## Crystals of three elements and their net spin moment per atom and formation energy

The following table contains calculated net spin moment per atom and formation energy for 6 crystals of three elements. All calculations used PBE and were run in VASP 6.6.1.

| crystal | structure | net moment per atom (μB) | formation energy (eV/atom) |
|---|---|---|---|
| LuFe6Ge6 | P6/mmm | 0.0 | -0.28 |
| Al3NiMo12 | Pmmm | 0.0 | -0.16 |
| Fe2Pd3Pt3 | Fmm2 | 1.0 | -0.15 |
| Mn3Co3Pt2 | P4mm | 2.1 | -0.06 |
| MnGa12W2 | Cm | 0.0 | -0.02 |
| Y2V17B3 | R-3m | 0.0 | 0.03 |

The formation energy ranges from -0.28 eV/atom for LuFe6Ge6 to 0.03 eV/atom for Y2V17B3. The data do not reveal any clear connection between the net spin moment per atom and the formation energy.